The following table holds 7 films that contain germanium together with their surface energy, work function and density of states near the Fermi level, all calculated by me with LDA in Quantum ESPRESSO.

\begin{tabular}{lrrrrr}
\hline
crystal & crystal structure & film & surface energy (J/m²) & work function (eV) & DOS within 0.2 eV of the Fermi level (states/eV per atom) \\
\hline
TiSiGe(010) & Fdd2 & 8.5 Å & 2.1 & 4.065 & 0.849 \\
HfTiSi3Ge(100) & C2 & 6.4 Å & 2.0 & 4.372 & 0.574 \\
Si2GeC(11-20) & P3m1 & 5.1 Å & 0.8 & 4.941 & 0.263 \\
WSiGe(001) & Cmcm & 6.9 Å & 2.3 & 4.594 & 0.661 \\
CaZnBeGe2(100) & P4/nmm & 6.1 Å & 1.1 & 4.427 & 0.430 \\
Pd2Ge(10-10) & P-62m & 17.3 Å & 1.7 & 5.022 & 0.261 \\
HfTiGe2(010) & Amm2 & 7.5 Å & 1.9 & 4.123 & 0.747 \\
\hline
\end{tabular}

- In most cases, the crystal with the higher density of states near the Fermi level has the smaller work function.
- Not every pair follows this. For WSiGe(001) the density of states near the Fermi level is 0.661 states/eV per atom and for HfTiSi3Ge(100) it is 0.574 states/eV per atom, so WSiGe(001) has the higher density of states near the Fermi level, yet the work function of WSiGe(001), 4.594 eV, is larger than that of HfTiSi3Ge(100), 4.372 eV.
- I find the highest density of states near the Fermi level for TiSiGe(010) (0.849 states/eV per atom) and the lowest for Pd2Ge(10-10) (0.261 states/eV per atom).